Here we look at 11 crystals that contain tin. Their density and volume per atom, given in the table, come from calculations with PET-OMat-S carried out in UPET 0.3.1. Unlike the other columns, the mean atomic mass needs no calculation of this kind, since it follows from the formula.

\begin{tabular}{lrrrr}
\hline
crystal & structure & mean atomic mass (u) & density (g/cm³) & volume per atom (Å³) \\
\hline
SiGeSnO6 & P1 & 35.0 & 3.825 & 15.216 \\
Si7Ge8Sn & Pm & 56.0 & 4.077 & 22.819 \\
Ca2SnO4 & Imma & 37.6 & 4.122 & 15.129 \\
Sc2ZnSnN4 & Pm & 41.3 & 4.788 & 14.307 \\
Si4GeSn3C8 & R3m & 39.8 & 5.144 & 12.855 \\
Ge7Sn5 & C2 & 91.8 & 5.910 & 25.801 \\
SnO & C2/m & 67.4 & 5.993 & 18.663 \\
BaCaSn2O6 & P4/mmm & 51.1 & 6.031 & 14.064 \\
AlFe6SnC2 & Fm-3m & 50.5 & 7.759 & 10.803 \\
Hf2NbSnO8 & Amm2 & 58.0 & 8.307 & 11.604 \\
Hf3SnO8 & Cmmm & 65.2 & 9.834 & 11.006 \\
\hline
\end{tabular}

- If we order the crystals by density, the volume per atom mostly decreases along the list, so a higher density tends to come with a smaller volume per atom.
- One exception is Ge7Sn5 compared with SiGeSnO6. Its density of 5.910 g/cm³ exceeds the 3.825 g/cm³ of SiGeSnO6, while its volume per atom of 25.801 Å³ is larger than the 15.216 Å³ of SiGeSnO6.
- The larger volume per atom of Ge7Sn5 would by itself lower its density, yet Ge7Sn5 is still denser than SiGeSnO6. What makes the difference is that its atoms are heavier on average, 91.8 u against 35.0 u, and since density is mean atomic mass divided by volume per atom, this is enough to reverse the order.
- Once more the tendency fails for SnO and Sc2ZnSnN4. Of the two, SnO shows the higher density, 5.993 g/cm³ against 4.788 g/cm³, but SnO's volume per atom of 18.663 Å³ is larger than the value of 14.307 Å³ obtained for Sc2ZnSnN4.
- At first sight one might expect Sc2ZnSnN4 to be denser, because its atoms take up less room. The atoms of SnO, however, are heavier on average, with a mean mass of 67.4 u compared with 41.3 u for Sc2ZnSnN4. Density is the mean atomic mass divided by the volume per atom, and here the larger mass wins, so SnO is the denser crystal.